The following table gives formation energy, effective electron mass and minimum direct gap for 15 crystals of four elements. The values were obtained with PBEsol, as implemented in Quantum ESPRESSO 7.5. The mean atomic mass is derived from the composition and does not depend on the calculations.

| crystal | formation energy (eV/atom) | electron mass (mₑ) | minimum direct gap (eV) | mean atomic mass (u) |
|---|---|---|---|---|
| ZnCu2GeS4 (I-42m) | −0.49 | 0.1 | 0.4 | 49.2 |
| Zn2SiGeN4 (Pc) | −0.62 | 0.3 | 2.6 | 35.9 |
| CaMgAsBr (Pmm2) | −1.05 | 0.2 | 1.2 | 54.8 |
| GaBiTeO6 (P312) | −1.37 | 0.5 | 2.2 | 55.8 |
| Ba2TlPCl2 (P-6m2) | −1.38 | 0.4 | 0.6 | 96.8 |
| Li5AgSO2 (P4/mmm) | −1.40 | 0.7 | 2.6 | 23.0 |
| Sc3AlInN5 (I4mm) | −1.41 | 0.2 | 0.3 | 34.7 |
| Sr2AgAuO4 (C2/m) | −1.59 | 1.3 | 1.6 | 68.0 |
| NaNbSO2 (P4/mmm) | −1.98 | 0.2 | 0.9 | 36.0 |
| Na3LiAl4O8 (C2) | −2.62 | 0.4 | 3.8 | 19.5 |
| La2ScInO6 (P4/mmm) | −2.87 | 0.7 | 2.3 | 53.4 |
| Mg2TiSiO6 (R3) | −2.92 | 2.1 | 3.6 | 22.1 |
| CaMgTi2O6 (Imm2) | −3.10 | 0.9 | 2.4 | 25.6 |
| BaSrTi2O6 (I4mm) | −3.24 | 0.6 | 1.8 | 41.7 |
| CaHfO2F2 (R3m) | −3.66 | 1.6 | 4.7 | 48.1 |

Of the crystals listed, Mg2TiSiO6 has the largest effective electron mass (2.1 mₑ) and ZnCu2GeS4 the smallest (0.1 mₑ). Crystals with a larger effective electron mass mostly have a lower formation energy. GaBiTeO6 does not follow this tendency: its effective electron mass is larger than that of NaNbSO2 (0.5 mₑ compared with 0.2 mₑ), yet its formation energy is higher (−1.37 eV/atom compared with −1.98 eV/atom). Of the crystals in the table, 10 contain oxygen. Their mean effective electron mass is 0.9 mₑ, while the others average 0.2 mₑ.